This section treats 12 point defects in crystals that contain manganese. The table gives their distance to the site's neighbours, change in volume per atom and maximum atomic spin moment, each computed with PBEsol in Quantum ESPRESSO.

\begin{tabular}{lrrrrr}
\hline
crystal & crystal structure & defect & mean distance to neighbours (Å) & change in volume (\%) & max. spin moment of an atom (μB) \\
\hline
MnCoNi3Pt3 & P4mm & 16.7\% Fe & 2.5869 & -1.785 & 3.30 \\
MnZn & CsCl type & 6.25\% Ni & 2.4978 & -0.766 & 2.83 \\
MnAlGe & P4/nmm & 12.5\% Si & 2.5521 & -0.728 & 1.82 \\
Mn2AlB2 & Cmmm & 25\% C & 1.6739 & -0.101 & 0.78 \\
MnPd & CsCl type & Zn-doped, cell of 32 atoms & 2.6323 & 0.000 & 3.77 \\
MnCo2Si & Heusler & Ge-doped, cell of 32 atoms & 2.4405 & 0.625 & 2.85 \\
MnFeNi5Pt & P4/mmm & 20\% Li & 2.5132 & 0.754 & 3.27 \\
MnFe & CsCl type & 25\% Ni & 2.4082 & 0.827 & 1.99 \\
MnBe2Co & Heusler & Al-doped, cell of 32 atoms & 2.3924 & 1.863 & 2.43 \\
MnNiSb & half-Heusler & 25\% Cu & 2.5736 & 2.568 & 3.68 \\
MnS & rock salt & Cd-doped, cell of 32 atoms & 2.5949 & 3.063 & 3.78 \\
MnFe2Ni9 & P4/mmm & 11.1\% Au & 2.5935 & 5.777 & 3.47 \\
\hline
\end{tabular}

Among these crystals, Cd-doped MnS has the largest maximum atomic spin moment, 3.78 μB, and Mn2AlB2 with 25% C the smallest, 0.78 μB. A larger maximum atomic spin moment tends to go with a larger distance to the site's neighbours in this table. One exception concerns Ge-doped MnCo2Si and MnAlGe with 12.5% Si: Ge-doped MnCo2Si has the larger maximum atomic spin moment, 2.85 μB compared with 1.82 μB, but its distance to the site's neighbours, 2.4405 Å, is smaller than the 2.5521 Å of MnAlGe with 12.5% Si. For the 4 crystals that contain nickel, the maximum atomic spin moment averages 3.43 μB. The remaining crystals average 2.53 μB.